## Shear modulus, elastic constant C13 and formation energy for crystals that contain hafnium

I calculated the shear modulus, elastic constant C13 and formation energy of 6 crystals that contain hafnium with MACE-MPA-0, using MACE, and put the results in the table below. The mean atomic mass in the table is taken from the formula and is not a calculation result.

```
crystal     structure  mean atomic mass (u)  shear modulus (GPa)  C13 (GPa)  formation energy (eV/atom)
Zr2HfTiN4        P4mm                 58.10                129.2      148.8                     -1.7372
HfNb2CN2         I4mm                 67.39                132.8      157.4                     -1.1717
HfNbN            P3m1                 95.13                 82.0      129.0                     -1.1173
HfNb2CN2         P3m1                 67.39                125.4      249.9                     -1.0872
SrHfRu2Si2       P4mm                 87.40                 40.6       61.9                     -0.5532
Hf3Sn3P5N3        P-6                 77.75                 20.1       48.8                     -0.3112
```

As a rough trend, the entries with a higher shear modulus also have a higher elastic constant C13. One case that doesn't fit is Zr2HfTiN4 compared with HfNb2CN2 (P3m1). The shear modulus of Zr2HfTiN4 is 129.2 GPa and that of HfNb2CN2 (P3m1) is 125.4 GPa, but the elastic constant C13 of Zr2HfTiN4 (148.8 GPa) is lower than the 249.9 GPa of HfNb2CN2 (P3m1). I get the highest elastic constant C13 for HfNb2CN2 (P3m1), 249.9 GPa, and the lowest elastic constant C13 for Hf3Sn3P5N3, 48.8 GPa.